Mean nearest-neighbour distance and surface energy of films that contain gallium

Using UPET with PET-OMat-S, we computed the mean nearest-neighbour distance and surface energy of 8 films that contain gallium. The table summarizes the results.

```
crystal           crystal structure    film  mean nearest-neighbour distance (Å)  surface energy (J/m²)
GaIn3Sb4(010)                    Cm   9.3 Å                                 2.78                    0.4
BaLi2Ga2(100)                I4/mmm   4.9 Å                                 2.84                    0.4
Ga2O3(100)                     C2/m  11.9 Å                                 1.89                    0.4
GaInAsP(010)                     Cm  10.3 Å                                 2.45                    0.5
GaAs(110)               zinc blende  22.0 Å                                 2.48                    0.5
Al3Ga2As5(11-20)                R3m   6.0 Å                                 2.47                    0.7
LaGaSb2(110)                 C222_1   8.5 Å                                 2.88                    0.7
VGaC2(11-20)                    R3m   9.9 Å                                 1.89                    1.7
```

Within this set, surface energy and mean nearest-neighbour distance appear unrelated.